Below are 19 crystals of three elements with their mean nearest-neighbour distance, density and density of states near the Fermi level. All values were calculated with LDA using SIESTA.

```
crystal            mean nearest-neighbour distance (Å)  density (g/cm³)  DOS within 0.2 eV of the Fermi level (states/eV per atom)
Al2CoRu (Heusler)                               2.4984              7.4                                                      0.610
TaMo3N4 (P2/m)                                  2.1593             11.1                                                      0.458
Zn3CuSn2 (Pmm2)                                 2.5589              7.6                                                      0.298
Be2BiBr (P3m1)                                  2.4000              5.8                                                      0.164
TiVN (P4/nmm)                                   1.9667              5.9                                                      0.453
Si5Ge2C3 (R3m)                                  2.0825              4.0                                                      0.210
SrAuO2 (P4/mmm)                                 2.2354              9.1                                                      0.122
MgRuAs2 (R3m)                                   2.3964              5.0                                                      0.888
HfCo2Si2 (I4/mmm)                               2.3257              9.2                                                      0.497
ScAlAg2 (Heusler)                               2.7893              7.1                                                      0.387
TiSnSe4 (P2/m)                                  2.5852              5.8                                                      0.310
TaWSe4 (P2/m)                                   2.5590              9.4                                                      0.501
Ge2Sb2O5 (P-3m1)                                2.2816              6.2                                                      0.113
InAuSn (I4/mmm)                                 2.8431             10.8                                                      0.420
Al4CuRu (C2/m)                                  2.5639              5.6                                                      0.213
AgGeB (P6_3/mmc)                                2.3063              7.3                                                      0.153
Pt2SiGe (Pmn2_1)                                2.4587             13.3                                                      0.231
HfMoN (P3m1)                                    2.1332             12.1                                                      0.296
Ti3Nb2N5 (I4/mmm)                               2.1034              6.8                                                      0.425
```

Density of states near the Fermi level ranges from 0.113 states/eV per atom for Ge2Sb2O5 to 0.888 states/eV per atom for MgRuAs2. Sorting by density of states near the Fermi level gives no recognisable order in density.

Averaged over the 3 crystals that contain ruthenium, the density of states near the Fermi level is 0.570 states/eV per atom. For the remaining crystals it is 0.315 states/eV per atom. InAuSn (density of states near the Fermi level 0.420 states/eV per atom) and Ti3Nb2N5 (density of states near the Fermi level 0.425 states/eV per atom) are close in density of states near the Fermi level but differ clearly in density, 10.8 g/cm³ against 6.8 g/cm³.